## Films with (010) faces and their calculated electron affinity and band gap

Using GPAW 26.7.0 with revPBE, we computed the electron affinity and band gap of 9 films with (010) faces, and the table reports the results. All structures used here were relaxed beforehand with PBEsol.

| crystal | crystal structure | film | electron affinity (eV) | band gap (eV) |
|---|---|---|---|---|
| YNbO4(010) | P2/c | 10.8 Å | 3.66 | 3.2 |
| Li2AgCl3(010) | Immm | 13.1 Å | 2.49 | 3.0 |
| Al3Ga2AsP4(010) | Cm | 3.9 Å | 3.49 | 2.1 |
| Si2GeN4(010) | P2_1/m | 5.9 Å | 4.32 | 1.7 |
| GaIn2AsP2(010) | Imm2 | 8.2 Å | 3.84 | 1.1 |
| Li2PdO2(010) | Immm | 7.6 Å | 2.75 | 1.1 |
| Al3As2P(010) | Cc | 17.9 Å | 4.37 | 1.0 |
| Na2CdSnSe4(010) | C2/m | 9.9 Å | 4.19 | 0.5 |
| Ga2InP3(010) | Imm2 | 5.9 Å | 5.01 | 0.3 |

Crystals with a larger electron affinity tend to have a smaller band gap, although the trend is not strict. YNbO4(010) runs against this trend. Its electron affinity is larger than that of Li2PdO2(010) (3.66 eV against 2.75 eV), yet its band gap is larger (3.2 eV against 1.1 eV).

The values of the electron affinity span a range between Li2AgCl3(010), at 2.49 eV, and Ga2InP3(010), at 5.01 eV. Taking only the 4 crystals that contain phosphorus, the mean electron affinity comes to 4.18 eV. Over all other entries it is 3.48 eV.